### Computed elastic constant C13 and minimum optical phonon frequency: crystals of space group R-3m

This page collects calculated elastic constant C13 and minimum optical phonon frequency for 14 crystals of space group R-3m. The calculations were carried out in GPAW at the PBE level.

```json
[
  {"crystal": "RbKH2", "C13 (GPa)": 6.87, "min. optical phonon at Γ (cm⁻¹)": 64.90},
  {"crystal": "CsRbI2", "C13 (GPa)": 7.10, "min. optical phonon at Γ (cm⁻¹)": 43.90},
  {"crystal": "K2HCl", "C13 (GPa)": 9.53, "min. optical phonon at Γ (cm⁻¹)": 87.77},
  {"crystal": "RbLaCl4", "C13 (GPa)": 13.81, "min. optical phonon at Γ (cm⁻¹)": 47.23},
  {"crystal": "Sb", "C13 (GPa)": 19.17, "min. optical phonon at Γ (cm⁻¹)": 104.12},
  {"crystal": "KSbS2", "C13 (GPa)": 24.44, "min. optical phonon at Γ (cm⁻¹)": 37.70},
  {"crystal": "Pb2TeSe", "C13 (GPa)": 32.07, "min. optical phonon at Γ (cm⁻¹)": 22.11},
  {"crystal": "CdPbTe2", "C13 (GPa)": 32.59, "min. optical phonon at Γ (cm⁻¹)": 34.48},
  {"crystal": "Sn2TeSe", "C13 (GPa)": 32.74, "min. optical phonon at Γ (cm⁻¹)": -34.46},
  {"crystal": "CdPbSe2", "C13 (GPa)": 40.32, "min. optical phonon at Γ (cm⁻¹)": 47.74},
  {"crystal": "CuInS2", "C13 (GPa)": 44.78, "min. optical phonon at Γ (cm⁻¹)": 73.69},
  {"crystal": "SiC", "C13 (GPa)": 45.13, "min. optical phonon at Γ (cm⁻¹)": 199.91},
  {"crystal": "Hg2SeS", "C13 (GPa)": 48.26, "min. optical phonon at Γ (cm⁻¹)": -110.76},
  {"crystal": "SrPbF4", "C13 (GPa)": 50.47, "min. optical phonon at Γ (cm⁻¹)": 60.92}
]
```

The highest minimum optical phonon frequency in the table is found for SiC (199.91 cm⁻¹), the lowest for Hg2SeS (-110.76 cm⁻¹). The elastic constant C13 cannot be told from the minimum optical phonon frequency here, since no clear relation between the two is found. A mean minimum optical phonon frequency of -18.84 cm⁻¹ is found for the 4 crystals that contain selenium, compared with 75.46 cm⁻¹ for the rest. Negative values in the phonon table stand for imaginary frequencies, which means that the structure is not stable in this form.